This report covers 7 films that contain nickel. Their surface energy, work function and density of states near the Fermi level were obtained from PBE calculations carried out with CP2K.

| crystal | crystal structure | film | surface energy (J/m²) | work function (eV) | DOS within 0.2 eV of the Fermi level (states/eV per atom) |
|---|---|---|---|---|---|
| Al2Ni(001) | Immm | 4.0 Å | 1.546 | 3.97 | 0.77 |
| LaNiSi2(001) | Cmcm | 6.2 Å | 1.324 | 3.75 | 0.73 |
| Al3Ni2(10-10) | P-3m1 | 3.5 Å | 2.150 | 4.49 | 0.71 |
| AlNiCu(100) | Imm2 | 6.9 Å | 1.853 | 4.23 | 0.63 |
| AlNi(001) | Pmmn | 20.4 Å | 1.256 | 4.05 | 0.59 |
| NiSi(100) | Pnma | 10.2 Å | 2.129 | 4.74 | 0.41 |
| NiB(001) | Cmcm | 10.4 Å | 2.532 | 5.22 | 0.32 |

The density of states near the Fermi level spans the range from 0.32 states/eV per atom for NiB(001) to 0.77 states/eV per atom for Al2Ni(001). Crystals with a higher density of states near the Fermi level tend to have a smaller work function, though this is not a strict rule. Compare Al3Ni2(10-10) with AlNi(001). Although Al3Ni2(10-10) has a higher density of states near the Fermi level (0.71 states/eV per atom versus 0.59 states/eV per atom), its work function is larger (4.49 eV versus 4.05 eV).